Each of the 10 bismuth-doped crystals below appears with its change in volume per atom and distance to the site's neighbours. The values come from calculations with r2SCAN+rVV10 in the unnamed plane-wave code.

| crystal | crystal structure | defect | change in volume (%) | mean distance to neighbours (Å) |
|---|---|---|---|---|
| PbO2 | Pbcn | Bi-doped, cell of 24 atoms | 1.289 | 2.139 |
| Ga3Se2S | P3m1 | Bi-doped, cell of 36 atoms | 1.930 | 2.647 |
| SiN2 | Pa-3 | Bi-doped, cell of 48 atoms | 4.798 | 2.186 |
| CuSiO3 | Pmma | Bi-doped, cell of 30 atoms | 3.722 | 2.079 |
| GeS | Pnma | Bi-doped, cell of 32 atoms | 0.327 | 2.721 |
| WMoSe2S2 | P3m1 | Bi-doped, cell of 36 atoms | 2.173 | 2.873 |
| BaSrTi2O6 | R3m | Bi-doped, cell of 40 atoms | 4.623 | 2.140 |
| ZnO | wurtzite | Bi-doped, cell of 48 atoms | 2.883 | 2.229 |
| Zr3TiTe7Se | P3m1 | Bi-doped, cell of 36 atoms | -0.776 | 2.992 |
| CdPbTe2 | R-3m | Bi-doped, cell of 28 atoms | -0.029 | 3.170 |

The change in volume per atom ranges from -0.776 % for Bi-doped Zr3TiTe7Se to 4.798 % for Bi-doped SiN2. A larger change in volume per atom usually goes with a smaller distance to the site's neighbours, although the trend is not strict. Compare Bi-doped ZnO with Bi-doped PbO2: the change in volume per atom of Bi-doped ZnO, 2.883 %, exceeds that of Bi-doped PbO2, 1.289 %, yet the distance to the site's neighbours of Bi-doped ZnO, 2.229 Å, is larger than the 2.139 Å of Bi-doped PbO2.